## Worked example with crystals of space group P2/m that contain niobium and their density and volume per atom

Each row of the table below is one of 10 crystals of space group P2/m that contain niobium. The columns give the density and volume per atom, which we calculated with PBEsol in Quantum ESPRESSO.

| crystal | density (g/cm³) | volume per atom (Å³) |
|---|---|---|
| LiScNbS4 | 3.5 | 18.394 |
| TaNbS5 | 4.0 | 25.589 |
| NbCuBr2F | 5.6 | 19.728 |
| SrNb2C2 | 5.8 | 16.996 |
| ScNb3 | 7.3 | 18.349 |
| TiNb7N8 | 8.1 | 10.352 |
| ZrNb7N8 | 8.3 | 10.652 |
| HfTi2NbN4 | 8.7 | 10.135 |
| HfNb7N8 | 9.2 | 10.621 |
| NbRe3 | 17.8 | 15.223 |

As a rule, a higher density went along with a smaller volume per atom in this table. The rule was a tendency, and it had exceptions. The trend did not hold for every pair. NbRe3 had the higher density (17.8 g/cm³ against 8.1 g/cm³), yet its volume per atom (15.223 Å³) was larger than that of TiNb7N8 (10.352 Å³). Density is the mean atomic mass divided by the volume per atom. For NbRe3, the mean atomic mass was 162.88 u, and for TiNb7N8 it was 50.64 u. That was enough to make NbRe3 the denser of the two, even though its atoms took up more room. Averaged over the 4 crystals that contain nitrogen, the volume per atom was 10.440 Å³. Averaged over the others, it was 19.046 Å³. Looking down the volume per atom column, we found the largest value for TaNbS5 (25.589 Å³) and the smallest for HfTi2NbN4 (10.135 Å³). In the series TiNb7N8 10.352 Å³, ZrNb7N8 10.652 Å³, HfNb7N8 10.621 Å³, only one element changed, each time to the next one down the same group. The volume per atom did not change in one direction throughout.